Using r2SCAN+D3(BJ) in GPAW 26.7.0, we computed the electron affinity, band gap and interlayer binding energy of 6 sheets that contain selenium. The table summarizes these results.

| crystal | form | electron affinity (eV) | band gap (eV) | binding energy of the two layers (J/m²) |
|---|---|---|---|---|
| SnSe2 | parallel, Se over a deeper Se | 5.3 | 1.03 | 0.282 |
| GaSe | parallel, Se over Se | 3.6 | 2.26 | 0.161 |
| HfTeSe | turned 180°, Se over Hf | 4.8 | 0.17 | 0.305 |
| Bi2TeSe2 | turned 180°, Se over Te | 4.7 | 1.14 | 0.304 |
| Sb2TeSe2 | parallel, Se over Te | 4.6 | 0.74 | 0.328 |
| Al2SeS | turned 180°, Se over S | 3.9 | 2.13 | 0.157 |

- The electron affinity spans from 3.6 eV for GaSe to 5.3 eV for SnSe2.
- A larger band gap usually goes with a smaller electron affinity in this set.
- SnSe2 and HfTeSe form an exception. SnSe2 leads in band gap, with 1.03 eV against 0.17 eV. Its electron affinity is larger nonetheless, with 5.3 eV against 4.8 eV.